Crystals of space group C2/m compared by mean nearest-neighbour distance and density

Calculations with revPBE, run in SIESTA, supplied the mean nearest-neighbour distance and density of the 11 crystals of space group C2/m collected in the table below. The mean atomic mass shown alongside follows from the formula alone and is not a calculated result.

```
crystal	mean nearest-neighbour distance (Å)	mean atomic mass (u)	density (g/cm³)
Sn5Te4Se	3.1643	118.29	5.96
CdBiS2Br	2.6945	93.08	5.65
TaNb2N3	2.1941	68.13	10.26
VNi4Mo	2.5511	63.61	8.70
Sr2HfTiN4	2.3063	57.20	6.78
Mg2ZnCd3O6	2.2412	45.60	6.31
Ti2NiS4	2.4122	40.38	4.01
Al2Ga2SnO8	1.9102	33.85	4.83
Mn4ZnO8	1.9619	31.78	4.54
NbAlO4	1.8837	30.65	4.15
Ti3NbO8	1.9906	30.37	4.50
```

Ti2NiS4 has the lowest density in the table (4.01 g/cm³), and TaNb2N3 the highest (10.26 g/cm³). In most cases, the crystals with the higher mean atomic mass are also the ones with the higher density. Not every crystal follows suit. Although Sn5Te4Se exceeds VNi4Mo in mean atomic mass, with 118.29 u against 63.61 u, its density of 5.96 g/cm³ is lower than that of VNi4Mo, which is 8.70 g/cm³. Although its atoms are heavier, Sn5Te4Se is less dense than VNi4Mo. The reason is simply that they take up more room, with a volume per atom of 32.95 Å³ compared with 12.14 Å³. Averaged over the 5 crystals that contain oxygen, the density comes to 4.87 g/cm³. The remaining crystals average 6.89 g/cm³.